We start from a table of 6 films that contain oxygen. For each one it gives the band gap, mean nearest-neighbour distance and electron affinity, as calculated with HSE06 in the unnamed code.

\begin{tabular}{lrrrrr}
\hline
crystal & crystal structure & film & band gap (eV) & mean nearest-neighbour distance (Å) & electron affinity (eV) \\
\hline
RbReO4(001) & I4\_1/a & 9.7 Å & 6.0 & 1.928 & 2.7 \\
SrSnO3(001) & Pnma & 8.6 Å & 2.9 & 2.101 & 4.1 \\
Mg2ZnCdO4(11-20) & P3m1 & 5.0 Å & 3.1 & 1.933 & 3.3 \\
SnO2(101) & rutile & 5.3 Å & 2.4 & 1.986 & 5.9 \\
ThZrTiO6(010) & Cm & 7.8 Å & 5.1 & 1.945 & 2.1 \\
Li3AlGa2O6(010) & Cm & 9.2 Å & 3.6 & 1.779 & 3.5 \\
\hline
\end{tabular}

On the whole, the electron affinity decreases as the band gap increases. Not every pair follows this. Although RbReO4(001) has a larger band gap than ThZrTiO6(010) (6.0 eV against 5.1 eV), its electron affinity is larger (2.7 eV against 2.1 eV). Looking down the electron affinity column, the largest value belongs to SnO2(101) (5.9 eV) and the smallest to ThZrTiO6(010) (2.1 eV).